**A table of work function and density of states near the Fermi level for films that contain platinum**

Here we look at 9 films that contain platinum. For each one, the table gives the work function and density of states near the Fermi level as calculated with PBE using CP2K. One detail to keep in mind is that the crystal structures were relaxed with PBEsol before these calculations were made.

```
crystal        crystal structure    film  work function (eV)  DOS within 0.2 eV of the Fermi level (states/eV per atom)
PtTeSe(11-20)               P3m1  11.8 Å               4.943                                                      0.403
InPt2As(100)              Pmn2_1   5.6 Å               4.670                                                      0.514
FePt(110)                 P4/mmm   3.8 Å               4.818                                                      0.906
Al2Pt(111)          antifluorite   3.4 Å               4.322                                                      0.548
Pt4Ru(001)                  Immm  13.8 Å               4.958                                                      1.114
Ga3Pt2(0001)               P-3m1  20.9 Å               4.358                                                      0.207
PtTe2(11-20)           CdI2 type   4.1 Å               3.778                                                      0.567
Zn2PdPt(110)                Pmmm   8.7 Å               4.867                                                      0.312
Zr2ZnPt(110)                P4mm   9.5 Å               4.074                                                      0.681
```

A quick scan shows that the density of states near the Fermi level ranges from 0.207 states/eV per atom for Ga3Pt2(0001) up to 1.114 states/eV per atom for Pt4Ru(001). In this set of crystals, the work function does not tell us much about the density of states near the Fermi level. The two show no clear connection. Two crystals, PtTeSe(11-20) and Pt4Ru(001), have nearly equal work function (4.943 eV, 4.958 eV). Their density of states near the Fermi level, on the other hand, is clearly different: 0.403 states/eV per atom compared with 1.114 states/eV per atom.